Films with (100) faces: ionisation energy and electron affinity

In this exercise we look at 9 films with (100) faces. Their ionisation energy and electron affinity were calculated with r2SCAN, using the unnamed plane-wave code, and are listed in the table.

| crystal | crystal structure | film | ionisation energy (eV) | electron affinity (eV) |
|---|---|---|---|---|
| HgSO4(100) | Pmn2_1 | 13.1 Å | 7.84 | 5.895 |
| GaInO3(100) | C2/m | 19.1 Å | 6.90 | 4.477 |
| ZnGeO3(100) | Pnma | 5.1 Å | 6.61 | 4.607 |
| ZrO2(100) | P4_2/nmc | 7.2 Å | 6.18 | 2.167 |
| SrTiO3(100) | I4/mcm | 5.6 Å | 5.67 | 2.129 |
| Ba2HfSe4(100) | I4/mmm | 12.8 Å | 4.57 | 3.572 |
| KAuS(100) | Cmcm | 15.7 Å | 4.49 | 2.103 |
| SrO2(100) | Cmcm | 10.3 Å | 4.25 | 1.270 |
| TiSi(100) | Pnma | 6.5 Å | 2.96 | 2.915 |

On the whole, the electron affinity is larger where the ionisation energy is higher. ZrO2(100) goes against this tendency. Its ionisation energy is higher than that of Ba2HfSe4(100) (6.18 eV against 4.57 eV), yet its electron affinity, 2.167 eV, is smaller than the 3.572 eV of Ba2HfSe4(100). HgSO4(100) has the largest electron affinity in the table, 5.895 eV, and SrO2(100) the smallest, 1.270 eV.